### Crystals that contain tin: density and volume per atom

Here we look at 8 crystals that contain tin. Their density and volume per atom were calculated with revPBE+D3(BJ) in SIESTA and are given in the table.

```
crystal,density (g/cm³),volume per atom (Å³)
MgSnN2 (R3m),4.95,14.33
Sn3PbO4 (Pmm2),7.11,18.31
Sn3N4 (P6_3/m),5.70,17.15
Cs2SnPbBr6 (P4/mmm),4.43,40.13
Cu2ZnSnS4 (I-4),4.62,19.72
MgSnO2 (P2_1/m),4.63,15.69
SnO2 (rutile),6.54,12.75
Cs2SnPbI4Br2 (Pmmm),4.60,45.45
```

The volume per atom and the density mostly move in opposite directions here. Not every pair fits. Sn3PbO4 has a volume per atom of 18.31 Å³ and MgSnN2 one of 14.33 Å³, so the volume per atom of Sn3PbO4 is larger, but the density of Sn3PbO4 is higher: 7.11 g/cm³, compared with 4.95 g/cm³ for MgSnN2. Because density equals the mean atomic mass over the volume per atom, a crystal with more room per atom can still be the denser one if its atoms are heavy enough. This is what happens for Sn3PbO4, whose atoms average 78.4 u, against 42.8 u for MgSnN2. Averaged over the 3 crystals that contain oxygen, the density is 6.09 g/cm³. For the rest it is 4.86 g/cm³. These calculations say nothing about whether every crystal here can be synthesised. Some of them are known only from calculations.